**Formation energy, lattice parameter c and maximum atomic spin moment for a set of crystals of space group P4/n**

Calculations with VASP at the PBE level have now been completed for 9 crystals of space group P4/n, and the table gives their formation energy, lattice parameter c and maximum atomic spin moment. The mean atomic mass is not a calculated result but follows from the formula.

| crystal | mean atomic mass (u) | formation energy (eV/atom) | c (Å) | max. spin moment of an atom (μB) |
|---|---|---|---|---|
| Sc5NiSb9 | 92 | −0.56 | 8.968 | 0.0 |
| Zr5CoSb9 | 107 | −0.53 | 8.784 | 0.0 |
| Zr5CrSb9 | 107 | −0.47 | 8.696 | 3.2 |
| Hf5CrSb9 | 136 | −0.33 | 8.604 | 3.2 |
| Ti5CoSb9 | 93 | −0.31 | 8.377 | 0.0 |
| Ta5NiSb9 | 137 | −0.01 | 8.398 | 0.0 |
| Mn5NiSb5As4 | 83 | 0.00 | 7.677 | 3.1 |
| V5Bi4Sb5 | 121 | 0.15 | 8.268 | 0.0 |
| Mn5CoSb9 | 95 | 0.15 | 7.989 | 3.3 |

At 8.968 Å, the lattice parameter c of Sc5NiSb9 is the largest in the set, while Mn5NiSb5As4 comes lowest with 7.677 Å. In general, the lattice parameter c is smaller where the formation energy is higher, with some exceptions. Against this trend, V5Bi4Sb5 has a higher formation energy than Mn5NiSb5As4 (0.15 eV/atom and 0.00 eV/atom), but its lattice parameter c of 8.268 Å is larger than the 7.677 Å of Mn5NiSb5As4.